**Computed volume per atom, density and band gap for a set of crystals of two elements**

We calculated the volume per atom, density and band gap of 8 crystals of two elements with BLYP+D4, using VASP, and the results are collected in the following table. The mean atomic mass is not a calculated quantity but follows directly from the chemical formula.

| crystal | structure | volume per atom (Å³) | density (g/cm³) | band gap (eV) | mean atomic mass (u) |
|---|---|---|---|---|---|
| HgTe | zinc blende | 36.25 | 7.52 | 0.00 | 164.1 |
| CuI | zinc blende | 27.28 | 5.80 | 1.29 | 95.2 |
| NaCl | rock salt | 22.40 | 2.17 | 5.15 | 29.2 |
| PtSe2 | CdI2 type | 20.42 | 9.57 | 0.00 | 117.7 |
| SnO | P4/nmm | 18.19 | 6.15 | 0.65 | 67.4 |
| BAs | zinc blende | 13.60 | 5.23 | 1.41 | 42.9 |
| HfO2 | fluorite | 10.91 | 10.68 | 3.94 | 70.2 |
| SiC | wurtzite | 10.33 | 3.22 | 2.83 | 20.0 |

The mean atomic mass tends to be lower where the band gap is larger, although the trend is not strict. One departure from the trend involves HfO2 and BAs: HfO2 has the larger band gap of the two (3.94 eV versus 1.41 eV) but the higher mean atomic mass (70.2 u versus 42.9 u). Band gaps calculated with BLYP+D4 are usually smaller than measured ones.